**Young's modulus, Debye temperature and band gap for a set of crystals that contain zinc**

Calculations with PBEsol in the unnamed code were carried out for 10 crystals that contain zinc. The table gives the resulting Young's modulus, Debye temperature and band gap.

| crystal | structure | Young's modulus (GPa) | elastic Debye temperature (K) | band gap (eV) |
|---|---|---|---|---|
| ZnHg3Te2Se2 | Cm | 43.07 | 157.19 | 0.0 |
| ZnHg3Se4 | Cm | 43.71 | 163.01 | 0.0 |
| Li2ZnSiSe2S2 | C2 | 49.89 | 289.62 | 2.2 |
| Mg2Zn2HgSe5 | I-4m2 | 50.81 | 219.27 | 0.9 |
| MgZnSn | half-Heusler | 65.42 | 258.73 | 0.0 |
| ZnCd2C3N6 | C2/m | 75.04 | 352.41 | 2.2 |
| ZnCdO2 | P4/mmm | 145.97 | 396.34 | 0.0 |
| MgZn3SiSnO8 | R3m | 146.96 | 476.71 | 1.6 |
| TiZn4SiO8 | F-43m | 163.01 | 514.67 | 2.5 |
| V2ZnAl5 | Cmmm | 236.11 | 643.01 | 0.0 |

A higher Debye temperature generally goes together with a higher Young's modulus in this table. Comparing Li2ZnSiSe2S2 with Mg2Zn2HgSe5 gives a counterexample. The Debye temperature is higher for Li2ZnSiSe2S2 (289.62 K against 219.27 K), while the Young's modulus is lower (49.89 GPa against 50.81 GPa).